Below are the mean nearest-neighbour distance and minimum direct gap of 7 crystals that contain zinc. All values were calculated with RPBE using VASP.

```
crystal            mean nearest-neighbour distance (Å)  minimum direct gap (eV)
ScZnAlC2 (P-4m2)                                2.2417                    0.684
Zn2SeS (P3m1)                                   2.4224                    1.403
ZnO (zinc blende)                               2.0280                    0.659
Mg3ZnS4 (Pm-3m)                                 2.6231                    0.419
Zn2TeSe (P3m1)                                  2.5717                    0.493
ZnSiN2 (R3m)                                    1.7998                    0.507
Zn2CdO3 (P3m1)                                  2.0478                    0.160
```

The minimum direct gap ranges from 0.160 eV for Zn2CdO3 up to 1.403 eV for Zn2SeS. The minimum direct gap and the mean nearest-neighbour distance don't seem to be connected in any clear way here.